For 11 films with (100) faces, the minimum direct gap and ionisation energy given below were computed with VASP at the TPSS level. Structural relaxation preceded the present calculations and was carried out with PBE.

| crystal | crystal structure | film | minimum direct gap (eV) | ionisation energy (eV) |
|---|---|---|---|---|
| SrSnN2(100) | P4/nmm | 4.0 Å | 0.695 | 3.417 |
| SiSn(100) | Pmma | 10.5 Å, H-capped | 1.053 | 4.558 |
| SiGe2(100) | Pmn2_1 | 6.0 Å, H-capped | 1.587 | 4.757 |
| In5As2P3(100) | I-4m2 | 8.6 Å | 1.078 | 5.044 |
| Ga4SbAsP2(100) | – | 8 Å, Sb at the surface | 1.779 | 5.169 |
| Al3Ga2As5(100) | Imm2 | 8.1 Å | 1.237 | 5.260 |
| Mg5TeSe3S(100) | Imm2 | 6.4 Å | 2.224 | 5.379 |
| Cd5TeSe4(100) | I-4m2 | 4.5 Å | 1.812 | 5.524 |
| ZnCd2Se3(100) | I-4m2 | 4.3 Å | 2.115 | 5.735 |
| TaSi2BiO8(100) | I-4m2 | 10.3 Å | 2.444 | 6.620 |
| TiSiO4(100) | Cmmm | 12.6 Å | 1.423 | 7.642 |

With some exceptions, the crystals with a higher ionisation energy also show a larger minimum direct gap. One departure from the trend concerns TiSiO4(100) and Mg5TeSe3S(100): the ionisation energy of TiSiO4(100) is higher (7.642 eV versus 5.379 eV), yet its minimum direct gap (1.423 eV) is smaller than that of Mg5TeSe3S(100) (2.224 eV). A comparable exception arises for Al3Ga2As5(100) and SiGe2(100). The higher ionisation energy belongs to Al3Ga2As5(100) (5.260 eV, compared with 4.757 eV for SiGe2(100)), but the minimum direct gap of Al3Ga2As5(100), 1.237 eV, is smaller than that of SiGe2(100), 1.587 eV. The minimum direct gap ranges from 0.695 eV for SrSnN2(100) to 2.444 eV for TaSi2BiO8(100). Separating the 3 crystals that contain selenium from the rest gives mean minimum direct gap values of 2.050 eV and 1.412 eV, respectively.